Using the unnamed code with rVV10, I obtained the mean nearest-neighbour distance and elastic constant C12 of 8 crystals of space group P4/nmm, listed in the table below.

| crystal | mean nearest-neighbour distance (Å) | C12 (GPa) |
|---|---|---|
| CuO | 1.9627 | 164 |
| GeO | 2.1054 | 113 |
| GeSnO2 | 2.1876 | 93 |
| SnO | 2.2671 | 80 |
| CaCdPF | 2.5547 | 28 |
| SrCdPF | 2.6218 | 24 |
| CdPbPF | 2.6588 | 36 |
| TiNbSe | 2.6934 | 77 |

The elastic constant C12 ranges from 24 GPa for SrCdPF to 164 GPa for CuO. In general, the mean nearest-neighbour distance is smaller where the elastic constant C12 is higher, though not in every case. This does not hold for TiNbSe and CaCdPF. Although the elastic constant C12 of TiNbSe is higher (77 GPa compared with 28 GPa), its mean nearest-neighbour distance of 2.6934 Å is larger than the 2.5547 Å of CaCdPF. Separating the 3 crystals that contain cadmium from the rest gives mean elastic constants C12 of 29 GPa and 105 GPa, respectively. Whether all of these crystals can be prepared is not something these calculations show. Several exist only as hypothetical structures.